**Calculated Fermi velocity and lattice parameter a of crystals of the CsCl type**

This table collects calculated Fermi velocity and lattice parameter a for 7 crystals of the CsCl type, obtained with revTPSS in VASP 6.6.1. Unlike the other columns, the mean atomic mass comes directly from the formula, not from the calculations.

| crystal | mean Fermi velocity (×10⁵ m/s) | mean atomic mass (u) | a (Å) |
|---|---|---|---|
| MnFe | 3.17 | 55.39 | 2.778 |
| FeNi | 2.75 | 57.27 | 2.811 |
| VRu | 3.09 | 76.01 | 2.979 |
| FePd | 3.03 | 81.13 | 3.009 |
| FePt | 3.37 | 125.46 | 3.019 |
| ZnAg | 14.21 | 86.62 | 3.093 |
| HfRu | 7.79 | 139.78 | 3.210 |

In this table, lattice parameter a and Fermi velocity tend to rise together. Compare FePd and MnFe: the lattice parameter a is 3.009 Å for FePd and 2.778 Å for MnFe, yet the Fermi velocity of FePd, 3.03 ×10⁵ m/s, is lower than that of MnFe, 3.17 ×10⁵ m/s. The series FeNi 2.75 ×10⁵ m/s, FePd 3.03 ×10⁵ m/s, FePt 3.37 ×10⁵ m/s changes only one element, down its group, and the Fermi velocity increases each time. Of all entries, ZnAg has the highest Fermi velocity, 14.21 ×10⁵ m/s, and FeNi the lowest, 2.75 ×10⁵ m/s. The mean Fermi velocity is 3.08 ×10⁵ m/s among the 4 crystals that contain iron and 8.36 ×10⁵ m/s among the others.